**Survey of Young's modulus, mean nearest-neighbour distance and minimum direct gap across crystals that contain oxygen**

This table reports calculated Young's modulus, mean nearest-neighbour distance and minimum direct gap for 6 crystals that contain oxygen. All values come from HSE06+D3 calculations performed in VASP.

| crystal | structure | Young's modulus (GPa) | mean nearest-neighbour distance (Å) | minimum direct gap (eV) |
|---|---|---|---|---|
| TeCO | R3m | 6 | 1.41 | 4.150 |
| SeCO | R3m | 6 | 1.34 | 5.476 |
| CSO | R3m | 7 | 1.29 | 6.372 |
| CO2 | P4_2/mnm | 7 | 1.16 | 8.740 |
| CO2 | Pnma | 8 | 1.16 | 8.440 |
| CO2 | Cmce | 10 | 1.16 | 8.759 |

The data suggest a general tendency: where the minimum direct gap is larger, the Young's modulus is usually higher too. An exception is CO2 (P4_2/mnm). Its minimum direct gap (8.740 eV) is larger than that of CO2 (Pnma) (8.440 eV), yet its Young's modulus, 7 GPa, is lower than the 8 GPa of CO2 (Pnma). Although CO2 (P4_2/mnm) and CO2 (Cmce) are close in minimum direct gap, at 8.740 eV and 8.759 eV, their Young's modulus differs markedly, being 7 GPa and 10 GPa respectively.